Here are 8 thorium vacancies, and for each one we've got the density of states near the Fermi level and defect formation energy, computed with r2SCAN using VASP.

| crystal | crystal structure | defect | DOS within 0.4 eV of the Fermi level (states/eV per atom) | defect formation energy (eV) |
|---|---|---|---|---|
| ThNi2 | cubic Laves | Th vacancy, cell of 23 atoms | 0.709 | -1.581 |
| Th2Ga | I4/mcm | Th vacancy, cell of 23 atoms | 1.072 | 3.066 |
| ThRu3B2 | P6/mmm | Th vacancy, cell of 35 atoms | 0.627 | 3.079 |
| ThSi2 | I4_1/amd | Th vacancy, cell of 29 atoms | 0.608 | 3.682 |
| ThAlRh | P-62m | Th vacancy, cell of 26 atoms | 0.675 | 3.901 |
| ThCu2H2 | P6/mmm | Th vacancy, cell of 29 atoms | 0.371 | 4.457 |
| Th3HfPd12 | P-3m1 | Th vacancy (site 1 of 2), cell of 31 atoms | 0.269 | 4.645 |
| ThTiB4 | Cmmm | Th vacancy, cell of 23 atoms | 0.330 | 5.754 |

The highest density of states near the Fermi level in the table belongs to the Th vacancy in Th2Ga, at 1.072 states/eV per atom, and the lowest to the Th vacancy in Th3HfPd12, at 0.269 states/eV per atom. Defect formation energy and density of states near the Fermi level mostly pull in opposite directions in this table. It doesn't hold for the Th vacancy in Th2Ga compared with the Th vacancy in ThNi2. Its defect formation energy is higher (3.066 eV against -1.581 eV), yet its density of states near the Fermi level, at 1.072 states/eV per atom, is higher than that of the Th vacancy in ThNi2, at 0.709 states/eV per atom.

A note on the defects: they are neutral, and the energies assume atoms are exchanged with the pure elements.